Young's modulus, elastic constant C44 and elastic constant C33 for a set of crystals of space group P4/mmm

The 11 crystals of space group P4/mmm in the table are listed with their Young's modulus, elastic constant C44 and elastic constant C33. These were obtained from calculations with LDA in SIESTA. The column of mean atomic mass is derived from the formula and is not a result of the calculations.

```
crystal    Young's modulus (GPa)  C44 (GPa)  mean atomic mass (u)  C33 (GPa)
InAgO                       22.3       4.16                 79.56      189.3
YAlAs2                     107.7      21.74                 66.43      166.2
HfTaSi2                    167.6      28.49                103.90      388.8
CsZn4AsP2                   79.4      31.34                 66.41       69.0
AuPd                       119.1      91.75                151.69      230.5
Ba2GaSbO6                  265.5     113.84                 56.21      251.9
ScBN2                      350.5     118.88                 20.95      383.9
YSc2GaN4                   333.1     135.12                 38.07      395.1
YScN2                      354.7     145.23                 40.47      407.5
ScGaN2                     371.4     156.75                 35.67      373.6
ScAlN2                     453.8     212.42                 24.99      444.4
```

- Crystals with a higher Young's modulus mostly have a higher elastic constant C44 as well.
- Compare YAlAs2 with CsZn4AsP2: the Young's modulus is 107.7 GPa and 79.4 GPa, so YAlAs2 has the higher Young's modulus. The elastic constant C44 of YAlAs2 (21.74 GPa) is nevertheless lower than that of CsZn4AsP2 (31.34 GPa).
- Along ScBN2 350.5 GPa, ScAlN2 453.8 GPa, ScGaN2 371.4 GPa, one element is replaced by the next in its group, and the Young's modulus rises at some steps and falls at others.